We calculated the minimum optical phonon frequency, density and minimum direct gap of 9 crystals that contain phosphorus with WC, using GPAW 26.7.0. The table collects the results. Mean atomic mass comes straight from the formula, not from the calculations.

```json
[
  {"crystal": "AlGaB2P4", "structure": "P-42m", "min. optical phonon at Γ (cm⁻¹)": 145.8, "density (g/cm³)": 3.2, "minimum direct gap (eV)": 0.58, "mean atomic mass (u)": 30},
  {"crystal": "Al3AsP2", "structure": "I-4m2", "min. optical phonon at Γ (cm⁻¹)": 101.8, "density (g/cm³)": 2.8, "minimum direct gap (eV)": 1.75, "mean atomic mass (u)": 36},
  {"crystal": "SrLiGaP2", "structure": "I-4m2", "min. optical phonon at Γ (cm⁻¹)": 82.3, "density (g/cm³)": 3.9, "minimum direct gap (eV)": 0.84, "mean atomic mass (u)": 45},
  {"crystal": "CaGa2P2", "structure": "P6_3/mmc", "min. optical phonon at Γ (cm⁻¹)": 55.3, "density (g/cm³)": 3.8, "minimum direct gap (eV)": 0.78, "mean atomic mass (u)": 48},
  {"crystal": "ZrCoP", "structure": "half-Heusler", "min. optical phonon at Γ (cm⁻¹)": 266.8, "density (g/cm³)": 6.7, "minimum direct gap (eV)": 2.03, "mean atomic mass (u)": 60},
  {"crystal": "AlInAsP", "structure": "Pmm2", "min. optical phonon at Γ (cm⁻¹)": 76.6, "density (g/cm³)": 4.3, "minimum direct gap (eV)": 1.01, "mean atomic mass (u)": 62},
  {"crystal": "Ga5As4P", "structure": "I-4", "min. optical phonon at Γ (cm⁻¹)": 87.0, "density (g/cm³)": 5.0, "minimum direct gap (eV)": 0.58, "mean atomic mass (u)": 68},
  {"crystal": "InP", "structure": "wurtzite", "min. optical phonon at Γ (cm⁻¹)": 49.7, "density (g/cm³)": 4.8, "minimum direct gap (eV)": 0.62, "mean atomic mass (u)": 73},
  {"crystal": "Ag3P", "structure": "ReO3 type", "min. optical phonon at Γ (cm⁻¹)": -68.9, "density (g/cm³)": 5.6, "minimum direct gap (eV)": 1.13, "mean atomic mass (u)": 89}
]
```

Crystals with a higher mean atomic mass mostly have a lower minimum optical phonon frequency. Compare Ga5As4P and CaGa2P2. The mean atomic mass of Ga5As4P is higher, 68 u against 48 u, but its minimum optical phonon frequency is higher: 87.0 cm⁻¹ against 55.3 cm⁻¹. A further exception is ZrCoP compared with Al3AsP2. By mean atomic mass, ZrCoP comes out ahead with 60 u against 36 u. Its minimum optical phonon frequency is nonetheless higher, 266.8 cm⁻¹ against 101.8 cm⁻¹.

Read a minus sign in the frequency column as an imaginary frequency. That tells us the structure, as set up, is not stable.